This table holds the calculated band gap and mean nearest-neighbour distance of 16 crystals that contain gallium. The calculations were done in VASP at the rSCAN level. The mean atomic mass is taken from the formula of each crystal rather than from the calculations.

```
crystal             band gap (eV)  mean atomic mass (u)  mean nearest-neighbour distance (Å)
AlGa2N3 (Imm2)               2.98                    35                                1.905
AlGaIn2O6 (R3)               2.85                    42                                1.954
Sc2GaInO6 (P-6m2)            2.92                    37                                2.032
Na2AlGaO4 (C2/m)             4.71                    26                                2.042
AlGaBiN (Pmm2)               0.00                    80                                2.162
AlGa2P3 (Imm2)               1.91                    43                                2.359
Al2GaAsP2 (Imm2)             1.77                    43                                2.386
AlGa2As3 (Imm2)              1.40                    65                                2.454
GaHgSbSe (R3m)               0.00                   118                                2.563
AlGaBiAs (Pmm2)              0.00                    95                                2.563
AlGa2Sb3 (Imm2)              0.82                    89                                2.659
GaAlSb2 (R3m)                0.62                    85                                2.662
AlGaBiSb (Pmm2)              0.00                   107                                2.702
GaBi (zinc blende)           0.00                   139                                2.755
TaGa3 (Cu3Au type)           0.00                    98                                2.817
Mg2GaTl (F-43m)              0.00                    81                                3.086
```

Crystals with a higher mean atomic mass mostly have a smaller band gap. This does not hold for AlGa2Sb3 and AlGaBiN. The mean atomic mass of AlGa2Sb3 is higher (89 u against 80 u), but its band gap of 0.82 eV is larger than the 0.00 eV of AlGaBiN. Among the entries, 3 crystals contain oxygen. Their band gap averages 3.49 eV, and that of the other crystals 0.73 eV. Whether all of these crystals can be made is not something these calculations answer. A few of them are known only on paper.